Density, volume per atom and formation energy for a set of crystals that contain silver

We report the density, volume per atom and formation energy of 12 crystals that contain silver. The values were obtained from LDA calculations in VASP. The calculations do not provide the mean atomic mass. It is obtained from the formula of each crystal. Volumes obtained with LDA are usually slightly smaller than measured volumes. As a result, the densities are slightly too high.

| crystal | density (g/cm³) | mean atomic mass (u) | volume per atom (Å³) | formation energy (eV/atom) |
|---|---|---|---|---|
| Na4Ag4TeSe2S (I4mm) | 5.64 | 70 | 20.63 | −0.5847 |
| Al2Cu3Ag3 (Pmm2) | 8.56 | 71 | 13.78 | −0.0925 |
| NaAg2BiS4 (I-42m) | 4.88 | 72 | 24.50 | −0.2890 |
| TiGa2Ag (P4/mmm) | 8.13 | 74 | 15.08 | −0.3475 |
| Al3Ag5 (C2) | 8.23 | 78 | 15.64 | −0.0885 |
| InAgO (Cmme) | 7.71 | 80 | 17.15 | −0.4296 |
| Cu2AgSn (F-43m) | 9.77 | 88 | 15.03 | 0.1230 |
| TaAlCuAg (F-43m) | 10.57 | 95 | 14.90 | 0.1826 |
| AlCuAgPt (Pmmm) | 11.79 | 98 | 13.86 | −0.3931 |
| In3AgAs2Te2 (P-4m2) | 5.99 | 107 | 29.72 | −0.1959 |
| InAg2Sb (Pmm2) | 9.13 | 113 | 20.57 | 0.1061 |
| NbAgIrMo (Pmm2) | 13.27 | 122 | 15.29 | −0.0025 |

The volume per atom is largest for In3AgAs2Te2 and smallest for Al2Cu3Ag3. A larger volume per atom generally goes with a lower density, although not in every case. The tendency does not hold for NbAgIrMo and Al2Cu3Ag3. Although NbAgIrMo has a larger volume per atom, 15.29 Å³ compared with 13.78 Å³, its density of 13.27 g/cm³ is higher than the 8.56 g/cm³ of Al2Cu3Ag3. NbAgIrMo is denser than Al2Cu3Ag3 despite a larger volume per atom. Its mean atomic mass is 122 u, whereas that of Al2Cu3Ag3 is 71 u. Density is the ratio of mean atomic mass to volume per atom. The greater mass of NbAgIrMo therefore explains its higher density. Na4Ag4TeSe2S and InAg2Sb match closely in volume per atom (20.63 Å³, 20.57 Å³) but not in density (5.64 g/cm³, 9.13 g/cm³).